Crystals that contain arsenic compared by mean nearest-neighbour distance and density

We calculated the mean nearest-neighbour distance and density of 9 crystals that contain arsenic with PBEsol, running the calculations in Quantum ESPRESSO. The table gathers the results. Note the difference in origin: the mean atomic mass follows from the formula, not from the calculations.

| crystal | structure | mean nearest-neighbour distance (Å) | mean atomic mass (u) | density (g/cm³) |
|---|---|---|---|---|
| Au6SbAsO8 | P23 | 2.05 | 94 | 10.889 |
| Nb4Fe4SbAs3 | P-43m | 2.46 | 78 | 8.420 |
| BaPd2As2 | P4/mmm | 2.73 | 100 | 7.802 |
| Zn2AsI | R3m | 2.47 | 83 | 5.200 |
| InB2As2P | P3m1 | 2.10 | 53 | 5.153 |
| GaAlAs2 | P2/m | 2.47 | 62 | 4.381 |
| B6AsP2N3 | P31m | 1.70 | 20 | 3.750 |
| Al4GaAs3P2 | I-4m2 | 2.41 | 46 | 3.534 |
| Ca6AsPN2 | Pmn2_1 | 2.50 | 37 | 3.018 |

As a rough rule, crystals with a higher mean atomic mass also tend to have a higher density. Not every pair follows this rule. BaPd2As2 has a higher mean atomic mass than Au6SbAsO8 (100 u against 94 u), yet its density is lower: 7.802 g/cm³ against 10.889 g/cm³.

The lower density of BaPd2As2 comes from how much room its atoms need. The volume per atom is 21.284 Å³ for BaPd2As2 against 14.358 Å³ for Au6SbAsO8, and this outweighs the heavier atoms of BaPd2As2. Of all the crystals listed, Au6SbAsO8 has the highest density and Ca6AsPN2 the lowest density, with 10.889 g/cm³ and 3.018 g/cm³.